# Surface energy, ionisation energy and band gap for a set of films with (110) faces that contain phosphorus

What follows is a table of 10 films with (110) faces that contain phosphorus with their surface energy, ionisation energy and band gap, each value calculated with PBEsol in GPAW.

| crystal | crystal structure | film | surface energy (J/m²) | ionisation energy (eV) | band gap (eV) |
|---|---|---|---|---|---|
| AlInP2(110) | I-42d | 4.0 Å | 0.7 | 5.748 | 1.9 |
| AlP(110) | zinc blende | 9.7 Å | 1.0 | 5.724 | 0.9 |
| MgGeP2(110) | I-42d | 8.2 Å | 0.8 | 5.421 | 1.0 |
| CdGeP2(110) | I-42d | 8.1 Å | 0.7 | 5.343 | 0.8 |
| Al3Sb2P(110) | Cmc2_1 | 12.5 Å | 0.7 | 5.181 | 1.2 |
| InP(110) | zinc blende | 22.9 Å | 0.7 | 5.166 | 0.9 |
| In3As2P(110) | C222_1 | 5.7 Å | 0.7 | 4.763 | 1.2 |
| ScP(110) | rock salt | 3.7 Å | 1.5 | 4.673 | 0.7 |
| LuNiP(110) | half-Heusler | 4.1 Å | 1.5 | 3.347 | 0.2 |
| SrCaPBr(110) | P4/mmm | 12.3 Å | 0.3 | 3.321 | 0.5 |

The band gap and the ionisation energy broadly go together here, so that a larger band gap usually comes with a higher ionisation energy. Al3Sb2P(110) and AlP(110) go against the trend. With a band gap of 1.2 eV, Al3Sb2P(110) lies above AlP(110) at 0.9 eV, while its ionisation energy is lower, at 5.181 eV against 5.724 eV. The same happens with In3As2P(110) and CdGeP2(110). At 1.2 eV, In3As2P(110) has a larger band gap than CdGeP2(110) (0.8 eV), but its ionisation energy (4.763 eV) is still lower than that of CdGeP2(110) (5.343 eV).